**Density, Debye temperature, elastic constant C12 and longitudinal speed of sound of selected crystals of space group P3m1**

Here are density, Debye temperature, elastic constant C12 and longitudinal speed of sound of 11 crystals of space group P3m1. Every number comes from a PET-OMat-S calculation in UPET 0.3.1.

```
crystal    density (g/cm³)  elastic Debye temperature (K)  C12 (GPa)  longitudinal speed of sound (km/s)
HfTi2CN2               8.2                            669      141.5                                 7.6
NbMoSiC                7.2                            513      170.9                                 6.9
WMoSi2C4               6.8                            477      120.5                                 6.7
Ga6SbP5                4.3                            361       42.9                                 5.3
CoCuPt                13.4                            345      132.5                                 4.7
NiPtRh2               13.8                            341      160.7                                 4.9
TiAlInP3               3.4                            305       50.0                                 5.4
SiSn2                  4.8                            249       25.9                                 4.1
ZnCd3SeS3              4.7                            227       42.5                                 4.1
CdCu3O4                5.9                            208      101.8                                 4.7
CdSnSb2                5.4                            152       37.1                                 3.1
```

The elastic constant C12 of NbMoSiC is the highest in the set (170.9 GPa), and that of SiSn2 is the lowest (25.9 GPa). Elastic constant C12 tends to follow density: the entries with a higher density mostly show a higher elastic constant C12. SiSn2 goes against this: its density is higher than that of TiAlInP3 (4.8 g/cm³ against 3.4 g/cm³), yet its elastic constant C12 is lower (25.9 GPa against 50.0 GPa). A further exception is CoCuPt against NbMoSiC. CoCuPt has 13.4 g/cm³ for density and NbMoSiC has 7.2 g/cm³, so CoCuPt has the higher density, while the elastic constant C12 of CoCuPt (132.5 GPa) is lower than that of NbMoSiC (170.9 GPa). For the 3 entries that contain carbon, the average elastic constant C12 comes to 144.3 GPa, and for the remainder to 74.2 GPa.